**Computed distance to the site's neighbours and change in volume per atom of point defects in crystals that contain copper**

This table lists the distance to the site's neighbours and change in volume per atom of 7 point defects in crystals that contain copper. All values were calculated with PBEsol in VASP.

| crystal | crystal structure | defect | mean distance to neighbours (Å) | change in volume (%) |
|---|---|---|---|---|
| Li2CuSn | F-43m | 25% Ni | 2.65 | -1.490 |
| CuAu2Sn3 | P-3m1 | 8.33% Ag | 2.78 | -0.251 |
| InCuSe2 | I-42d | Na-doped, cell of 32 atoms | 2.73 | 0.156 |
| Cu2ZnSnS4 | I-4 | Pd-doped, +2% biaxial strain in the (001) plane, cell of 32 atoms | 2.36 | 0.768 |
| NiCu | CsCl type | 25% Ge | 2.43 | 1.968 |
| Cu3Ag | P4/mmm | 8.33% Au, −2% biaxial strain in the (001) plane | 2.68 | 2.579 |
| Al3CuAg | P3m1 | In-doped, cell of 30 atoms | 2.89 | 2.885 |

In this table, the distance to the site's neighbours and the change in volume per atom show no clear relation. Among the crystals that contain tin, 3 in all, the mean change in volume per atom is -0.324 %. Among the others it is 1.897 %. The change in volume per atom spans a range from -1.490 % for Li2CuSn with 25% Ni to 2.885 % for In-doped Al3CuAg.